## Computed formation energy, mean nearest-neighbour distance and density of crystals of space group Fm-3m

For 17 crystals of space group Fm-3m we calculated the formation energy, mean nearest-neighbour distance and density with PET-OMat-S in UPET, and the table collects the results. The mean atomic mass is just the formula's atomic masses averaged, so it is not an output of the calculations.

<table>
<tr><th>crystal</th><th>mean atomic mass (u)</th><th>formation energy (eV/atom)</th><th>mean nearest-neighbour distance (Å)</th><th>density (g/cm³)</th></tr>
<tr><td>Na3YCl6</td><td>37.06</td><td>-2.043</td><td>2.85</td><td>2.055</td></tr>
<tr><td>Mn8N</td><td>50.39</td><td>-0.161</td><td>2.05</td><td>7.871</td></tr>
<tr><td>Ni3Si</td><td>51.04</td><td>-0.373</td><td>2.41</td><td>7.874</td></tr>
<tr><td>K2YAuCl6</td><td>57.68</td><td>-1.812</td><td>2.87</td><td>3.114</td></tr>
<tr><td>Co7Ni</td><td>58.90</td><td>0.011</td><td>2.48</td><td>9.022</td></tr>
<tr><td>TiCu3</td><td>59.63</td><td>-0.073</td><td>2.56</td><td>7.639</td></tr>
<tr><td>Na3Au</td><td>66.48</td><td>-0.189</td><td>3.20</td><td>4.396</td></tr>
<tr><td>Co3Pd</td><td>70.80</td><td>0.183</td><td>2.52</td><td>9.547</td></tr>
<tr><td>K3SbBr6</td><td>71.85</td><td>-1.375</td><td>3.12</td><td>2.857</td></tr>
<tr><td>GaGe3</td><td>71.90</td><td>0.252</td><td>2.93</td><td>6.175</td></tr>
<tr><td>AlMo3</td><td>78.71</td><td>0.008</td><td>2.72</td><td>8.429</td></tr>
<tr><td>ScTaPb2S6</td><td>83.27</td><td>-0.794</td><td>2.63</td><td>5.866</td></tr>
<tr><td>Ni3Au</td><td>93.26</td><td>0.151</td><td>2.54</td><td>12.261</td></tr>
<tr><td>WPb3S6</td><td>99.78</td><td>-0.074</td><td>2.64</td><td>6.328</td></tr>
<tr><td>Cs2ZrI6</td><td>124.27</td><td>-1.411</td><td>3.19</td><td>4.277</td></tr>
<tr><td>TiTa3</td><td>147.68</td><td>0.051</td><td>2.86</td><td>13.642</td></tr>
<tr><td>CrAu7</td><td>178.85</td><td>0.024</td><td>2.92</td><td>16.877</td></tr>
</table>

In general, a higher density comes with a higher formation energy in this table, with some exceptions. Co7Ni and GaGe3 go against the trend. Co7Ni has the higher density of the two (9.022 g/cm³ versus 6.175 g/cm³), but its formation energy of 0.011 eV/atom is lower than the 0.252 eV/atom we get for GaGe3. If you scan the density column, the top value belongs to CrAu7 with 16.877 g/cm³ and the bottom value to Na3YCl6 with 2.055 g/cm³.